### Values of change in volume per atom, distance to the site's neighbours and density of states near the Fermi level calculated for niobium-doped crystals

The 7 niobium-doped crystals in the table were treated with LDA in VASP, and their change in volume per atom, distance to the site's neighbours and density of states near the Fermi level are given as calculated.

| crystal | crystal structure | defect | change in volume (%) | mean distance to neighbours (Å) | DOS within 0.4 eV of the Fermi level (states/eV per atom) |
|---|---|---|---|---|---|
| Fe2SiO4 | spinel | Nb-doped, cell of 28 atoms | 3.38 | 1.869 | 0.36 |
| TaMoC2 | P-6m2 | Nb-doped, cell of 36 atoms | -0.01 | 2.252 | 0.48 |
| Zr | hcp | Nb-doped, cell of 36 atoms | -0.64 | 3.097 | 1.12 |
| TaVC2 | R-3m | Nb-doped, cell of 28 atoms | -0.01 | 2.186 | 0.42 |
| TiTa3C3 | R3m | Nb-doped, cell of 28 atoms | 0.03 | 2.227 | 0.43 |
| ZrCo2 | cubic Laves | Nb-doped, cell of 24 atoms | -0.79 | 2.792 | 1.22 |
| VO2 | P4_2/mnm | Nb-doped, cell of 24 atoms | 2.73 | 1.971 | 0.62 |

The density of states near the Fermi level ranges from 0.36 states/eV per atom for Nb-doped Fe2SiO4 to 1.22 states/eV per atom for Nb-doped ZrCo2. Crystals with a higher density of states near the Fermi level tend to have a larger distance to the site's neighbours as well. The trend does not hold for Nb-doped VO2 relative to Nb-doped TiTa3C3. The density of states near the Fermi level is higher for Nb-doped VO2 (0.62 states/eV per atom) than for Nb-doped TiTa3C3 (0.43 states/eV per atom), while the distance to the site's neighbours is smaller for Nb-doped VO2 (1.971 Å) than for Nb-doped TiTa3C3 (2.227 Å).